### Ionisation energy and band gap of films that contain selenium

The following table covers 12 films that contain selenium. Their ionisation energy and band gap are not measured values but results of SCAN calculations that I carried out with VASP. The crystal structures were relaxed beforehand with a different method, PBE.

```
crystal            crystal structure                    film  ionisation energy (eV)  band gap (eV)
Mg6Te2SeS3(10-10)               P31m                  19.2 Å                   6.191          2.907
Mg4TeSe3(11-20)                  R3m                   8.7 Å                   6.095          2.842
HgSe(10-10)                   P3_221                  12.4 Å                   6.007          1.573
CdSe(10-10)                        –  8 Å, Se at the surface                   5.975          1.626
Zn2Cd3TeSe4(010)                  Cm                   6.5 Å                   5.827          1.861
In2SeS(100)                   Pmn2_1                   6.1 Å                   5.580          0.886
CdHgTeSe(11-20)                  R3m                   4.6 Å                   5.569          1.733
Cd2TeSe(10-10)                     –  8 Å, Te at the surface                   5.298          1.236
GeSn2Te2Se(11-20)               P3m1                   8.7 Å                   4.857          0.805
Pb4SeS3(10-10)                  R-3m                   6.2 Å                   4.834          0.501
PbSe(110)                  rock salt                  11.0 Å                   4.663          0.264
Pb2SeS(11-20)                   R-3m                  10.8 Å                   4.636          0.260
```

Among these crystals, the band gap reaches its maximum of 2.907 eV for Mg6Te2SeS3(10-10) and its minimum of 0.260 eV for Pb2SeS(11-20). A higher ionisation energy usually goes together with a larger band gap in this table. HgSe(10-10) does not fit this tendency: its ionisation energy is higher than that of Zn2Cd3TeSe4(010) (6.007 eV against 5.827 eV), yet its band gap is smaller (1.573 eV against 1.861 eV). Crystals that contain lead, of which there are 3, average 0.342 eV in band gap, while the others average 1.719 eV.